For 11 crystals that contain aluminium, the density of states near the Fermi level, density and mean nearest-neighbour distance were calculated with PBE+D3(BJ) using VASP, and the results are collected in the table below. The mean atomic mass in the table is not a calculated result but follows directly from the chemical formula.

```
crystal     structure  DOS within 0.2 eV of the Fermi level (states/eV per atom)  density (g/cm³)  mean nearest-neighbour distance (Å)  mean atomic mass (u)
LiAlAuPb        F-43m                                                      0.420             9.13                                2.957                   110
AlSb             R-3m                                                      0.430             5.50                                2.797                    74
AlAu2          I4/mmm                                                      0.232            14.42                                2.717                   140
NbAlSb2Cl2       P2/m                                                      0.612             5.20                                2.630                    72
NbAlP2I2         P2/m                                                      0.469             5.11                                2.552                    73
LiAlSi         P4/nmm                                                      0.165             2.04                                2.551                    21
AlAuPBr           R3m                                                      0.277             6.95                                2.546                    84
NbAlP2Cl2        P2/m                                                      0.432             3.68                                2.470                    42
TaAlSe2S2          Pm                                                      0.192             5.77                                2.454                    72
AlBAs2          P-3m1                                                      0.339             4.47                                2.173                    47
AlAuH4           Cmmm                                                      0.058             6.20                                1.639                    38
```

Sorting the table by mean nearest-neighbour distance shows the mean atomic mass generally increasing as well, with some exceptions. The tendency does not hold for NbAlSb2Cl2 and AlAuPBr. The mean nearest-neighbour distance is 2.630 Å for NbAlSb2Cl2 and 2.546 Å for AlAuPBr, while the mean atomic mass is 72 u and 84 u respectively, so the mean atomic mass of NbAlSb2Cl2 is lower. Another such case is LiAlSi. Its mean nearest-neighbour distance is larger than that of TaAlSe2S2 (2.551 Å and 2.454 Å respectively), yet its mean atomic mass is lower (21 u as opposed to 72 u).